**Calculated minimum direct gaps for crystals that contain aluminium**

The table below lists the minimum direct gaps of 7 crystals that contain aluminium, calculated with PBE in CP2K 2026.2. Structural relaxation was done separately, with LDA, prior to the calculations reported here. Mean atomic masses are listed for reference. They follow from the formulas rather than from the calculations.

```
crystal     structure  minimum direct gap (eV)  mean atomic mass (u)
AlB5N6             Cm                      5.6                  13.8
YAlO3            P3m1                      3.4                  32.8
LaScAlInO6         R3                      3.2                  42.2
LaAlO3           P3m1                      2.8                  42.8
Al2CO           P-6m2                      2.2                  20.5
Al6As5P          P3m1                      2.1                  47.3
Ta3Al3N8          P-6                      1.7                  52.6
```

There is a broad tendency for the minimum direct gap to move opposite to the mean atomic mass, so that a higher mean atomic mass mostly comes with a smaller minimum direct gap. Not every pair follows it, however. For LaScAlInO6 the mean atomic mass is 42.2 u and for Al2CO it is 20.5 u, so LaScAlInO6 has the higher mean atomic mass, but its minimum direct gap of 3.2 eV is larger than the 2.2 eV found for Al2CO. No crystal here exceeds AlB5N6 in minimum direct gap, and none falls below Ta3Al3N8, whose value of 1.7 eV compares with 5.6 eV for AlB5N6.